For 11 films with (010) faces, the table gives the work function and density of states near the Fermi level as we calculate them with PBEsol, using SIESTA 5.4.2. Before these calculations, r2SCAN relaxes all crystal structures.

| crystal | crystal structure | film | work function (eV) | DOS within 0.2 eV of the Fermi level (states/eV per atom) |
|---|---|---|---|---|
| Sr2FeO3(010) | Immm | 7.6 Å | 1.813 | 0.60 |
| Ti3MoN2(010) | Imm2 | 8.3 Å | 3.104 | 0.87 |
| YSc5N6(010) | Cmmm | 20.4 Å | 3.645 | 0.02 |
| Ni3Sn3Bi(010) | Cm | 6.1 Å | 4.282 | 0.67 |
| ZrHfCo4Si4(010) | C2/m | 7.4 Å | 4.365 | 1.03 |
| TaW3Mo(010) | Fmm2 | 9.0 Å | 4.433 | 0.73 |
| TaAsP(010) | C2/m | 6.7 Å | 4.517 | 0.38 |
| NiPdSi2(010) | Pmn2_1 | 16.1 Å | 4.739 | 0.39 |
| Cu2Pt(010) | P2_1/m | 4.0 Å | 4.779 | 0.66 |
| Cu2GeS3(010) | Imm2 | 16.5 Å | 4.795 | 0.07 |
| CoNiSi2(010) | Pmn2_1 | 5.2 Å | 4.835 | 0.93 |

No clear tendency connects density of states near the Fermi level and work function in the table. YSc5N6(010) gives the lowest density of states near the Fermi level we find in this table, 0.02 states/eV per atom, while ZrHfCo4Si4(010) gives the highest density of states near the Fermi level, 1.03 states/eV per atom.